**Results: outward shift of the neighbours and maximum shift of a host atom of silicon vacancies**

All 7 silicon vacancies in the table were calculated in VASP with LDA, and the outward shift of the neighbours and maximum shift of a host atom given are the resulting values.

```
crystal   crystal structure                                      defect  mean outward shift of neighbours (Å)  max. shift of a host atom (Å)
SiGe               wurtzite                Si vacancy, cell of 35 atoms                                 −0.22                          0.299
Si14GeSn              P-42m  Si vacancy (site 5 of 5), cell of 31 atoms                                 −0.19                          0.206
Mo3Si                 Pm-3n                Si vacancy, cell of 31 atoms                                 −0.03                          0.030
WSi2                 I4/mmm                Si vacancy, cell of 26 atoms                                 −0.01                          0.138
Hf2Si                I4/mcm                Si vacancy, cell of 23 atoms                                 −0.01                          0.039
Si3GeO8                C2/m  Si vacancy (site 2 of 2), cell of 35 atoms                                  0.10                          0.139
Si3SnO8                Cmmm  Si vacancy (site 1 of 2), cell of 23 atoms                                  0.14                          0.249
```

The maximum shift of a host atom is largest for the Si vacancy in SiGe and smallest for the Si vacancy in Mo3Si, at 0.299 Å and 0.030 Å respectively. There is no clear trend linking the outward shift of the neighbours to the maximum shift of a host atom in this set.